# Computed maximum zone-centre phonon frequency without LO shift and Young's modulus across crystals that contain carbon

Calculations with PBE in CP2K give the maximum zone-centre phonon frequency without LO shift and Young's modulus of 14 crystals that contain carbon, collected in the table below.

| crystal | structure | max. phonon at Γ, no LO shift (cm⁻¹) | Young's modulus (GPa) |
|---|---|---|---|
| WC | WC type | 609.62 | 699 |
| TaC | rock salt | 547.35 | 547 |
| TiTaC2 | P4/mmm | 622.05 | 527 |
| TaV3C4 | Pm-3m | 723.80 | 522 |
| HfTaC2 | P4/mmm | 629.13 | 520 |
| NbCrCN | P3m1 | 702.21 | 501 |
| Ti4C3N | Pm-3m | 590.81 | 467 |
| SiC | wurtzite | 822.41 | 441 |
| WMoSiC | P3m1 | 596.10 | 400 |
| GeC | zinc blende | 645.67 | 344 |
| WSiC2 | P6_3mc | 763.53 | 303 |
| HfSiC2 | P3m1 | 767.74 | 172 |
| Ge3C | Pmn2_1 | 605.51 | 164 |
| Ge3C | P-4m2 | 529.48 | 150 |

Knowing the Young's modulus of a crystal here says little about its maximum zone-centre phonon frequency without LO shift. Split the table in two. The 4 crystals that contain silicon average 737.44 cm⁻¹ in maximum zone-centre phonon frequency without LO shift, the remainder 620.56 cm⁻¹.